This table holds the mean nearest-neighbour distance and band gap of 8 crystals that contain oxygen. All values were computed in VASP at the PBE level.

| crystal | mean nearest-neighbour distance (Å) | band gap (eV) |
|---|---|---|
| WO3 (P1) | 1.827 | 2.72 |
| MgCo7O8 (P3m1) | 1.967 | 0.00 |
| Fe2O3 (R-3c) | 1.898 | 0.00 |
| HfTiSnPbO6 (F-43m) | 2.159 | 2.12 |
| NaLiO (half-Heusler) | 2.255 | 2.95 |
| MgHfTa2O8 (C2) | 1.952 | 3.84 |
| Ru3WO8 (Cmmm) | 1.947 | 0.00 |
| Nd2CoO4 (I4/mmm) | 2.100 | 0.00 |

With a mean nearest-neighbour distance of 1.952 Å for MgHfTa2O8 and 1.947 Å for Ru3WO8, the two are close in mean nearest-neighbour distance. Their band gaps, 3.84 eV and 0.00 eV, are not. Knowing the mean nearest-neighbour distance of a crystal in this set says little about its band gap.